**Computed bulk modulus, density and estimated Vickers hardness of crystals that contain indium**

I calculated bulk modulus, density and estimated Vickers hardness for 18 crystals that contain indium with PET-OMAD-S+D3(BJ), using UPET 0.3.1. The results are collected in the table below.

```
crystal      structure  bulk modulus (GPa)  density (g/cm³)  estimated Vickers hardness (GPa)
AlGaIn3As5          Cm                  63              5.4                               4.2
AlGaIn4N6         P3m1                 152              6.5                               9.0
AlIn3Sb4          Pmm2                  49              5.6                               3.3
AlIn4As5           R3m                  62              5.4                               4.0
Ga2In3AsP4        Imm2                  72              4.9                               4.9
GaIn2AsN2         Imm2                 110              6.5                               6.5
AlGaInAs3         Imm2                  66              5.1                               4.6
Ga4In4AsP7          Pm                  74              4.8                               5.4
In5As2P3          Imm2                  65              5.3                               4.3
AlGaInSbAs2         C2                  60              5.2                               3.9
GaInSb2          P-4m2                  50              5.9                               3.5
AlIn3N4           Pmm2                 153              6.4                               9.1
Ga4InSb3As2      I-4m2                  56              5.7                               3.8
Ga5In2P7           R3m                  79              4.5                               5.8
GaInAs2          P-4m2                  63              5.6                               4.3
InSb          wurtzite                  42              5.9                               2.7
Al2InSb2As       I-4m2                  57              4.9                               3.5
Ga2InSb3          P3m1                  50              5.8                               3.5
```

The largest value of bulk modulus in this set, 153 GPa, is that of AlIn3N4. The smallest, 42 GPa, is that of InSb. On the whole, a higher bulk modulus goes with a higher estimated Vickers hardness in this table. This does not hold for Al2InSb2As and Ga4InSb3As2. Although Al2InSb2As has the higher bulk modulus (57 GPa against 56 GPa), its estimated Vickers hardness of 3.5 GPa is lower than that of Ga4InSb3As2, 3.8 GPa. The mean bulk modulus is 138 GPa for the 3 crystals that contain nitrogen and 61 GPa for those that do not.